**Computed density and Fermi velocity across a set of crystals of two elements**

Using GPAW, the density and Fermi velocity of the 12 crystals of two elements collected in this table were computed with LDA. No calculation is involved in the mean atomic mass, which follows from the composition given by the formula.

| crystal | structure | density (g/cm³) | mean atomic mass (u) | mean Fermi velocity (×10⁵ m/s) |
|---|---|---|---|---|
| YBi | rock salt | 8.4 | 148.9 | 7.7 |
| LuPd | CsCl type | 12.4 | 140.7 | 8.1 |
| GaTe | zinc blende | 5.0 | 98.7 | 4.3 |
| SiPb3 | P-4m2 | 8.0 | 162.4 | 6.6 |
| TiAl3 | Cu3Au type | 3.6 | 32.2 | 5.3 |
| TaIr3 | Cu3Au type | 21.9 | 189.4 | 6.2 |
| Al3Ni | Pmmm | 4.3 | 34.9 | 8.0 |
| ZnNi | CsCl type | 9.3 | 62.0 | 5.0 |
| ZnSe | rock salt | 6.8 | 72.2 | 5.4 |
| LaSb | rock salt | 6.6 | 130.3 | 5.1 |
| AlAg | I4_1/amd | 7.1 | 67.4 | 10.0 |
| AsTe | rock salt | 6.9 | 101.3 | 15.3 |

Among these crystals, TaIr3 has the highest density, 21.9 g/cm³, and TiAl3 the lowest density, 3.6 g/cm³. Moving to entries with a higher density, one usually finds that the mean atomic mass is higher as well.

This does not hold for ZnNi compared with LaSb. With a higher density, 9.3 g/cm³ versus 6.6 g/cm³, ZnNi nonetheless has a lower mean atomic mass, 62.0 u versus 130.3 u. Despite its heavier atoms, LaSb is less dense than ZnNi. The reason is the larger room each atom of LaSb occupies, 32.74 Å³ compared with 11.02 Å³, since density is mean atomic mass over volume per atom.